**Crystals that contain selenium and their calculated band gaps**

PBE+D3(BJ) calculations with GPAW 26.7.0 were performed for 13 crystals that contain selenium, and the resulting band gaps are given in the table. Structural relaxation was performed separately, using r2SCAN, before the properties were computed. Mean atomic masses were obtained from the formulae rather than from the calculations.

```
crystal       structure  mean atomic mass (u)  band gap (eV)
ZnPbSeS          P4/mmm                  95.9           0.00
ZnSe        zinc blende                  72.2           1.33
MgHgSe2          P6_3mc                  95.7           0.37
BeSe        zinc blende                  44.0           3.93
ZnSe           wurtzite                  72.2           1.36
CuSe               Cmcm                  71.3           0.00
GaInSe3        P6_3/mmc                  84.3           0.00
CaMg2CdSe4           Cm                  64.6           1.96
ZnSe          rock salt                  72.2           0.00
Zn4Se3S            Amm2                  66.3           1.38
MgHgSe2            P3m1                  95.7           0.00
MgCdSe2             R3m                  73.7           1.30
K6ZnSe4          P6_3mc                  56.0           1.73
```

Crystals with a larger band gap tend to show a lower mean atomic mass. This tendency is not followed by MgCdSe2 and CuSe. Although the band gap of MgCdSe2 is larger (1.30 eV against 0.00 eV), its mean atomic mass of 73.7 u is higher than the 71.3 u of CuSe.